**Crystals of space group Pm-3: Debye temperature, lattice parameter a and elastic constant C44 from calculations**

For 11 crystals of space group Pm-3 we calculated the Debye temperature, lattice parameter a and elastic constant C44 with PET-OMAD-S in UPET, and the table collects the results. We didn't compute the mean atomic mass. It is set by the formula of each crystal.

```
crystal  elastic Debye temperature (K)  a (Å)  mean atomic mass (u)  C44 (GPa)
TaW7                             334.8   5.06                183.48         94
Nb6AlPt                          335.3   5.14                 97.44         48
AlPtW6                           362.9   4.97                165.64         99
PtIrMo6                          365.2   4.95                120.38         71
Nb6AlAs                          365.4   5.12                 82.42         56
CuPtMo6                          403.5   4.91                104.29         80
GaMo6Bi                          415.3   5.03                106.80         90
GaMo6Sb                          462.3   4.99                 95.90        103
GaMo6As                          473.1   4.91                 90.04        103
GaMo6P                           492.5   4.86                 84.55        105
V6SiAs                           537.5   4.66                 51.08         89
```

Of all the crystals here, V6SiAs has the highest Debye temperature, at 537.5 K, and TaW7 has the lowest, at 334.8 K. Roughly speaking, the crystals with the higher Debye temperature are the ones with the lower mean atomic mass, though there are exceptions. One pair that breaks the pattern is GaMo6Sb and Nb6AlAs. The Debye temperature of GaMo6Sb is 462.3 K and that of Nb6AlAs is 365.4 K, yet the mean atomic mass of GaMo6Sb, 95.90 u, is higher than the 82.42 u of Nb6AlAs. In the series GaMo6P 492.5 K, GaMo6As 473.1 K, GaMo6Sb 462.3 K, GaMo6Bi 415.3 K we swap one element for the next one down its group, and each swap lowers the Debye temperature. If we split the table, the 3 crystals that contain aluminium average 354.5 K in Debye temperature, and the others average 435.5 K. For AlPtW6 and Nb6AlAs the Debye temperature is almost equal, 362.9 K versus 365.4 K. The mean atomic mass is not: 165.64 u versus 82.42 u.